Below you will find 7 tantalum-doped crystals that contain nitrogen, together with their substitution energy, change in volume per atom, density of states near the Fermi level and distance to the site's neighbours. These numbers were calculated using the unnamed plane-wave code and PBEsol.

```
crystal   crystal structure                      defect  substitution energy (eV)  change in volume (%)  DOS within 0.4 eV of the Fermi level (states/eV per atom)  mean distance to neighbours (Å)
WN                 wurtzite  Ta-doped, cell of 36 atoms                    -1.053                   0.6                                                        0.7                             2.07
TiCrN2                 R-3m  Ta-doped, cell of 28 atoms                     1.510                   1.1                                                        0.4                             2.11
MoN                P6_3/mmc  Ta-doped, cell of 32 atoms                    -1.659                   0.5                                                        0.4                             2.14
Zr2Ti3N5               R-3m  Ta-doped, cell of 40 atoms                     1.381                  -0.7                                                        0.4                             2.19
NbMoN2                P-6m2  Ta-doped, cell of 32 atoms                     0.027                   0.0                                                        0.4                             2.19
NbN                 WC type  Ta-doped, cell of 36 atoms                    -0.022                   0.0                                                        0.2                             2.20
HfNbCN                  R3m  Ta-doped, cell of 28 atoms                    -0.062                   0.0                                                        0.3                             2.21
```

As a rule, crystals with a larger distance to the site's neighbours have a smaller change in volume per atom, though there are exceptions. Compare Ta-doped HfNbCN with Ta-doped Zr2Ti3N5. Although Ta-doped HfNbCN has the larger distance to the site's neighbours of the two (2.21 Å and 2.19 Å), its change in volume per atom of 0.0 % is larger than the -0.7 % of Ta-doped Zr2Ti3N5. The change in volume per atom ranges from -0.7 % for Ta-doped Zr2Ti3N5 up to 1.1 % for Ta-doped TiCrN2. Here the defects carry no charge, and atoms are taken from or given to the pure elements.